Calcium-doped crystals: change in volume per atom and distance to the site's neighbours

12 calcium-doped crystals were calculated with PET-OMAD-S in UPET 0.3.1. The table gives their change in volume per atom and distance to the site's neighbours.

```
crystal    crystal structure                      defect  change in volume (%)  mean distance to neighbours (Å)
BaB6                   Pm-3m  Ca-doped, cell of 56 atoms                 -0.97                           3.1017
SrMg2               P6_3/mmc  Ca-doped, cell of 36 atoms                 -0.70                           3.7394
Au5Sn                    R32  Ca-doped, cell of 24 atoms                  0.45                           2.9549
MgIn7                  Fm-3m  Ca-doped, cell of 32 atoms                  0.67                           3.3265
SrIn2               P6_3/mmc  Ca-doped, cell of 24 atoms                 -1.09                           3.5483
ScPtSb          half-Heusler  Ca-doped, cell of 48 atoms                  0.71                           2.8552
PbS                rock salt  Ca-doped, cell of 54 atoms                 -0.38                           2.8566
LaIr2            cubic Laves  Ca-doped, cell of 24 atoms                 -0.71                           3.1678
Na3CuO2                 Ibam  Ca-doped, cell of 24 atoms                  2.71                           2.2867
Y3Sc2InN6               P2/m  Ca-doped, cell of 24 atoms                  2.23                           2.4568
InCuSe2                I-42d  Ca-doped, cell of 32 atoms                  0.87                           2.7582
BaPtSi3                 I4mm  Ca-doped, cell of 25 atoms                 -1.83                           3.2888
```

Of all entries, Ca-doped Na3CuO2 reaches the largest change in volume per atom (2.71 %), while Ca-doped BaPtSi3 has the smallest (-1.83 %). The change in volume per atom and the distance to the site's neighbours tend to move in opposite directions across the table. Counterexample: Ca-doped SrMg2, change in volume per atom -0.70 %, distance to the site's neighbours 3.7394 Å, against Ca-doped BaPtSi3, change in volume per atom -1.83 %, distance to the site's neighbours 3.2888 Å. The change in volume per atom is larger for Ca-doped SrMg2, the distance to the site's neighbours larger.